Table lists 20 crystals that contain boron with mean nearest-neighbour distance and formation energy, calculated with MACE-MPA-0 in MACE.

| crystal | structure | mean nearest-neighbour distance (Å) | formation energy (eV/atom) |
|---|---|---|---|
| LuScB2O6 | R-3 | 1.5465 | -3.25 |
| LaScB4C4 | P4/m | 1.7582 | -0.39 |
| ZrB12 | Fm-3m | 1.7694 | -0.24 |
| Al2GaBN4 | Pmm2 | 1.8115 | -0.94 |
| Ca2ZnBN3 | I4/mmm | 1.8447 | -0.74 |
| B5As2P2N | R3m | 1.8820 | -0.09 |
| B4Sb2PN | R3m | 1.9444 | 0.42 |
| FeCoB2 | Pmn2_1 | 1.9541 | -0.37 |
| TaMo2B6 | P6/mmm | 1.9864 | -0.40 |
| Fe2PtRhB4 | Pm | 2.0284 | -0.18 |
| GaBAsP | R3m | 2.1124 | -0.08 |
| CoNi3B2 | Fmm2 | 2.1221 | -0.27 |
| FeNiB | Amm2 | 2.1316 | -0.26 |
| SrAl2B2Se7 | R32 | 2.1328 | -0.60 |
| Fe3CoB2 | Fmm2 | 2.1375 | -0.30 |
| Fe2CoPtB2 | Fmm2 | 2.1760 | -0.21 |
| InB5Sb4As2 | P3m1 | 2.2320 | 0.31 |
| GdRh3B | Pm-3m | 2.2854 | -0.77 |
| Hf2BO | R-3m | 2.3432 | -1.69 |
| In3BAs4 | Amm2 | 2.4038 | 0.03 |

Of all entries, B4Sb2PN has the highest formation energy and LuScB2O6 the lowest (0.42 eV/atom and -3.25 eV/atom). The table gives no clear link between formation energy and mean nearest-neighbour distance.

These calculations do not show whether all of these crystals can be made. Some exist only on paper.